Crystals of space group I-4, calculated Poisson's ratio, lattice parameter a, longitudinal speed of sound and shear modulus

The table below lists the Poisson's ratio, lattice parameter a, longitudinal speed of sound and shear modulus of 9 crystals of space group I-4, as calculated with r2SCAN in GPAW 26.7.0.

```
crystal     Poisson's ratio  a (Å)  longitudinal speed of sound (km/s)  shear modulus (GPa)
NaSrLiGeS4            0.296   6.83                               4.714                19.03
GaAgHg2Te4            0.340   6.41                               3.049                15.45
GaAuHg2Te4            0.340   6.41                               3.020                16.55
AlGaAg2Te4            0.331   6.36                               3.576                18.04
GaCuHg2Te4            0.317   6.33                               3.227                19.44
AlCuHg2Se4            0.345   5.93                               3.618                20.40
Zn2GeSnAs4            0.251   5.76                               4.700                39.86
ZnBeGeSnP4            0.230   5.41                               6.182                54.35
Be2SiGeP4             0.197   5.16                               8.102                72.63
```

For most entries, a higher longitudinal speed of sound is accompanied by a lower Poisson's ratio. AlCuHg2Se4 and GaCuHg2Te4 run against this tendency. Although AlCuHg2Se4 has the higher longitudinal speed of sound (3.618 km/s, compared with 3.227 km/s for GaCuHg2Te4), its Poisson's ratio of 0.345 is higher than the 0.317 of GaCuHg2Te4. Averaged over the 4 crystals that contain germanium, the Poisson's ratio is 0.243, and averaged over the others, 0.335. Of the crystals listed, AlCuHg2Se4 has the highest Poisson's ratio, at 0.345, and Be2SiGeP4 the lowest, at 0.197. The calculations do not establish that every crystal listed can be made. Some are hypothetical and exist only on paper.